The table lists substitution energy and distance to the site's neighbours for 9 point defects in crystals that contain carbon, all computed with PBE in GPAW.

| crystal | crystal structure | defect | substitution energy (eV) | mean distance to neighbours (Å) |
|---|---|---|---|---|
| C | diamond | N-doped, cell of 54 atoms | 4.48 | 1.603 |
| Si4GeC3 | P-43m | Al-doped, cell of 32 atoms | 0.27 | 2.148 |
| Hf4C3N | Pm-3m | Nb-doped, cell of 32 atoms | 0.70 | 2.279 |
| TaSiC2 | P3m1 | Bi-doped, cell of 36 atoms | 3.56 | 2.300 |
| SiC | P6_3mc | Sb-doped, cell of 32 atoms | 4.67 | 2.075 |
| Si4SnC5 | P3m1 | In-doped, cell of 40 atoms | 0.66 | 2.143 |
| Ta5NbC6 | P2/m | Hf-doped, cell of 24 atoms | −0.80 | 2.276 |
| YCI | – | Te-doped, sheet, cell of 24 atoms | 1.10 | 3.014 |
| NbC | I4/mmm | Ti-doped, +0.75% biaxial strain in the (001) plane, cell of 32 atoms | −0.57 | 2.223 |

In this set, the distance to the site's neighbours shows no clear trend with the substitution energy. Te-doped YCI has the largest distance to the site's neighbours (3.014 Å), N-doped C the smallest (1.603 Å).

Energies refer to neutral defects, and the pure elements serve as the reservoir for exchanged atoms.